Please find below the basal-plane lattice thermal conductivity at 300 K and maximum zone-centre phonon frequency without LO shift of 11 crystals of space group P4/nmm, which I calculated with PBEsol in VASP.

| crystal | basal-plane lattice thermal conductivity at 300 K (W/(m K)) | max. phonon at Γ, no LO shift (cm⁻¹) |
|---|---|---|
| LiBeP | 12.3 | 627 |
| ScInN2 | 14.5 | 586 |
| CsLiS | 2.3 | 382 |
| NaMgP | 2.8 | 359 |
| KMgP | 5.3 | 341 |
| NaZnP | 3.8 | 296 |
| KMgAs | 4.9 | 295 |
| RbCaAs | 1.8 | 222 |
| RbNaS | 1.6 | 221 |
| CsNaS | 1.5 | 215 |
| RbCaSb | 1.5 | 197 |

Crystals with a higher maximum zone-centre phonon frequency without LO shift tend, on the whole, to have a higher basal-plane lattice thermal conductivity at 300 K as well. This does not hold for CsLiS and KMgAs. The maximum zone-centre phonon frequency without LO shift of CsLiS is higher, at 382 cm⁻¹ against 295 cm⁻¹, but its basal-plane lattice thermal conductivity at 300 K is lower, at 2.3 W/(m K) against 4.9 W/(m K).